**Crystals of two elements and their volume per atom, elastic constant C11 and elastic constant C12**

The table below lists the volume per atom, elastic constant C11 and elastic constant C12 of 12 crystals of two elements, all calculated at the PBEsol level with the unnamed code.

```
crystal,volume per atom (Å³),C11 (GPa),C12 (GPa)
Al2O3 (R-3),9.0,458,126.99
TiO2 (fluorite),9.1,635,88.49
Cu5Ag (P4/mmm),12.3,234,95.83
V2Ni (antifluorite),14.0,200,160.97
LiPt8 (I4/mmm),14.6,406,152.72
Li3Au (Fm-3m),15.0,39,35.96
Ta8W (I4/mmm),17.4,320,170.32
Nb5Se4 (I4/m),18.4,184,113.59
GdP (rock salt),22.6,212,22.82
SrSi2 (CdI2 type),22.7,133,49.78
GeTe (R3m),26.2,105,17.92
SiSn5 (P-3m1),32.2,79,33.33
```

There is a general tendency for the elastic constant C11 to be lower in those crystals whose volume per atom is larger. The tendency does not hold for Ta8W and V2Ni. Although the volume per atom of Ta8W is larger (17.4 Å³ as against 14.0 Å³), its elastic constant C11 of 320 GPa is higher than the 200 GPa of V2Ni. No crystal in the table exceeds SiSn5 in volume per atom (32.2 Å³), and none falls below Al2O3 (9.0 Å³).